Using VASP with PBEsol, the maximum shift of a host atom, defect formation energy and outward shift of the neighbours of 10 iron vacancies were calculated, and they are listed in the following table.

```
crystal,crystal structure,defect,max. shift of a host atom (Å),defect formation energy (eV),mean outward shift of neighbours (Å)
FeSbO3,R3m,"Fe vacancy, cell of 29 atoms",0.27,3.541,0.17
AlFe3N4,R3m,"Fe vacancy (site 1 of 3), cell of 31 atoms",0.12,2.324,0.11
FeRuS4,P2/m,"Fe vacancy, +1.5% biaxial strain in the (010) plane, cell of 23 atoms",0.10,3.018,0.07
TaFeSb,half-Heusler,"Fe vacancy, cell of 23 atoms",0.10,3.539,-0.06
Fe3CoB4,Amm2,"Fe vacancy (site 1 of 2), cell of 23 atoms",0.07,1.894,-0.03
Fe3Ni,Fm-3m,"Fe vacancy (next to 4 Fe and 4 Ni), cell of 31 atoms",0.06,1.609,-0.05
FePd,R-3m,"Fe vacancy, cell of 31 atoms",0.05,1.503,0.00
FeCo6Pt,P4/mmm,"Fe vacancy, cell of 31 atoms",0.05,2.163,-0.04
FeCo2Si,Heusler,"Fe vacancy, cell of 31 atoms",0.04,0.355,0.00
FeCo,P4/mmm,"Fe vacancy, −3.6% biaxial strain in the (001) plane, cell of 31 atoms",0.04,1.609,-0.03
```

Crystals with a larger maximum shift of a host atom mostly have a higher defect formation energy as well. The Fe vacancy in AlFe3N4 goes against this tendency: its maximum shift of a host atom is larger than that of the Fe vacancy in TaFeSb (0.12 Å against 0.10 Å), yet its defect formation energy is lower (2.324 eV against 3.539 eV). Grouping the crystals shows that the 4 which contain cobalt reach a mean maximum shift of a host atom of 0.05 Å, against 0.12 Å for the others.

Only neutral defects are considered, and each energy assumes that atoms are exchanged with the pure elements.